### Point defects in crystals that contain silicon: calculated gap between filled and empty levels and maximum atomic spin moment

Using VASP, we computed the gap between filled and empty levels and maximum atomic spin moment of 13 point defects in crystals that contain silicon at the PBE level. The results are listed in the table. The geometries underlying these results were relaxed with PBEsol in a preceding step.

```
crystal,crystal structure,defect,gap between filled and empty levels (eV),max. spin moment of an atom (μB)
SiGe4,C2/m,"Ge vacancy (site 4 of 4), cell of 29 atoms",0.00,0.000
CaTiSiO5,C2/c,"Ca vacancy, cell of 31 atoms",0.24,0.423
SiGe,P3m1,"Ge vacancy (site 1 of 3), +1.5% biaxial strain in the (0001) plane, cell of 23 atoms",0.00,0.000
Si2SnO6,C2,"In-doped, cell of 36 atoms",0.00,0.126
SiGeO4,P2_1,"F-doped, cell of 24 atoms",0.73,0.333
Zn2SiO4,I-42d,"In-doped, cell of 28 atoms",0.00,0.118
Si3N4,P31c,"N vacancy (site 4 of 4), cell of 27 atoms",0.00,0.108
SiO2,I-4m2,10% Bi,0.62,0.248
Ge2SiN4,I-42d,"Si vacancy, cell of 27 atoms",0.11,0.482
Zn4SiSnO8,I-4,"Zn vacancy, cell of 27 atoms",0.00,0.255
TiSiO4,P2,"Sb-doped, cell of 36 atoms",0.58,0.234
Si3PbO8,C2,"F interstitial, cell of 25 atoms",0.78,0.489
Y2Si2O7,C2/m,"Al-doped, cell of 33 atoms",0.06,0.320
```

The maximum atomic spin moment and the gap between filled and empty levels are positively correlated: where the maximum atomic spin moment is larger, the gap between filled and empty levels is usually larger too. For the Si vacancy in Ge2SiN4 and SiO2 with 10% Bi the trend is reversed: the Si vacancy in Ge2SiN4 has the larger maximum atomic spin moment of the two (0.482 μB against 0.248 μB), while its gap between filled and empty levels is smaller (0.11 eV against 0.62 eV). A comparison of the Si vacancy in Ge2SiN4 and the F interstitial in Si3PbO8 reveals a clear difference in gap between filled and empty levels (0.11 eV and 0.78 eV) despite nearly equal values of the maximum atomic spin moment (0.482 μB and 0.489 μB).